## Crystals of space group P-4m2: band gap, mean nearest-neighbour distance and density

The table below contains 9 crystals of space group P-4m2. For each of them it gives the band gap, mean nearest-neighbour distance and density, which were calculated with rev-vdW-DF2 using Quantum ESPRESSO.

```
crystal	band gap (eV)	mean nearest-neighbour distance (Å)	density (g/cm³)
Pb2TeO	0.000	2.9328	8.7
AlInBi2	0.000	2.8222	6.5
Pb2SO	0.190	2.6572	8.4
AlInAs2	0.597	2.5208	4.7
Ga3AuAs2Se2	0.000	2.4904	6.1
LiGa3As2Se2	0.521	2.4691	4.7
Ga3CuAs2Se2	0.000	2.4406	5.3
AlInP2	1.565	2.4363	3.6
TiGeO4	1.894	1.8565	5.1
```

There is a tendency, with some exceptions, for the density to be higher in crystals where the mean nearest-neighbour distance is larger. Not every pair follows the trend. AlInAs2, whose mean nearest-neighbour distance is larger than that of Ga3CuAs2Se2 (2.5208 Å versus 2.4406 Å), has a density of 4.7 g/cm³, which is lower than the 5.3 g/cm³ found for Ga3CuAs2Se2. The mean nearest-neighbour distance ranges from 1.8565 Å for TiGeO4 to 2.9328 Å for Pb2TeO.